Results for crystals that contain tin: volume per atom, density and maximum zone-centre phonon frequency without LO shift

The table below lists the volume per atom, density and maximum zone-centre phonon frequency without LO shift of 13 crystals that contain tin, as calculated with PBE in ABINIT. The mean atomic mass listed in the table is obtained from the formula and not from the calculations.

| crystal | structure | mean atomic mass (u) | volume per atom (Å³) | density (g/cm³) | max. phonon at Γ, no LO shift (cm⁻¹) |
|---|---|---|---|---|---|
| SnO2 | P4_2/nmc | 50 | 11.937 | 6.988 | 685 |
| SnO2 | rutile | 50 | 12.656 | 6.591 | 703 |
| SnC | zinc blende | 65 | 16.482 | 6.585 | 533 |
| GeSnO4 | Cmmm | 43 | 11.162 | 6.331 | 741 |
| SrSnO3 | cubic perovskite | 51 | 13.818 | 6.113 | 651 |
| GeSnO4 | I-4m2 | 43 | 12.541 | 5.635 | 750 |
| GeSn | zinc blende | 96 | 30.101 | 5.278 | 219 |
| MgSnN2 | P3m1 | 43 | 14.478 | 4.904 | 646 |
| GeSnS2 | P4/mmm | 64 | 22.689 | 4.674 | 151 |
| SiSn | P-6m2 | 73 | 27.893 | 4.370 | 425 |
| Cs2SnI6 | Fm-3m | 127 | 48.475 | 4.362 | 150 |
| Rb2SnBr6 | Fm-3m | 85 | 36.998 | 3.835 | 199 |
| Cs2SnCl6 | Fm-3m | 66 | 34.561 | 3.188 | 280 |

The maximum zone-centre phonon frequency without LO shift ranges from 150 cm⁻¹ for Cs2SnI6 to 750 cm⁻¹ for GeSnO4 (I-4m2). In general, crystals with a larger volume per atom have a lower maximum zone-centre phonon frequency without LO shift, although the relation is not strict. The tendency is not followed by Cs2SnCl6 and GeSnS2. Here Cs2SnCl6 has the larger volume per atom, 34.561 Å³ compared with 22.689 Å³, while its maximum zone-centre phonon frequency without LO shift of 280 cm⁻¹ is higher than the value of 151 cm⁻¹ for GeSnS2.